This table lists the density of states near the Fermi level and maximum shift of a host atom of 13 nitrogen interstitials, which I calculated with PBEsol in VASP 6.6.1.

| crystal | crystal structure | defect | DOS within 0.4 eV of the Fermi level (states/eV per atom) | max. shift of a host atom (Å) |
|---|---|---|---|---|
| HfC | rock salt | N interstitial, cell of 55 atoms | 0.179 | 0.590 |
| WMoSi4 | Cmme | N interstitial, cell of 37 atoms | 0.154 | 0.220 |
| Fe3Ge | Cu3Au type | N interstitial, cell of 33 atoms | 0.994 | 0.059 |
| ZrCo2 | cubic Laves | N interstitial, cell of 25 atoms | 1.147 | 0.468 |
| WSi2 | I4/mmm | N interstitial, cell of 28 atoms | 0.154 | 0.220 |
| VC | rock salt | N interstitial, cell of 33 atoms | 0.474 | 0.284 |
| Mg14SiSb | P-6m2 | N interstitial, cell of 33 atoms | 0.370 | 0.138 |
| TaNbN2 | P-3m1 | N interstitial, cell of 37 atoms | 0.327 | 0.615 |
| Na3In | I4/mmm | N interstitial, cell of 33 atoms | 0.476 | 0.389 |
| Hf2Ti2CN3 | R3m | N interstitial, cell of 33 atoms | 0.313 | 0.232 |
| CaRh2 | cubic Laves | N interstitial, cell of 25 atoms | 0.907 | 0.352 |
| TaAs | WC type | N interstitial, cell of 37 atoms | 0.215 | 0.090 |
| V2AlC | P6_3/mmc | N interstitial, cell of 33 atoms | 0.539 | 0.157 |

I could not find a clear link between the maximum shift of a host atom and the density of states near the Fermi level in these data. For the 3 crystals that contain silicon, the density of states near the Fermi level averages 0.226 states/eV per atom, against 0.557 states/eV per atom for the remaining ones.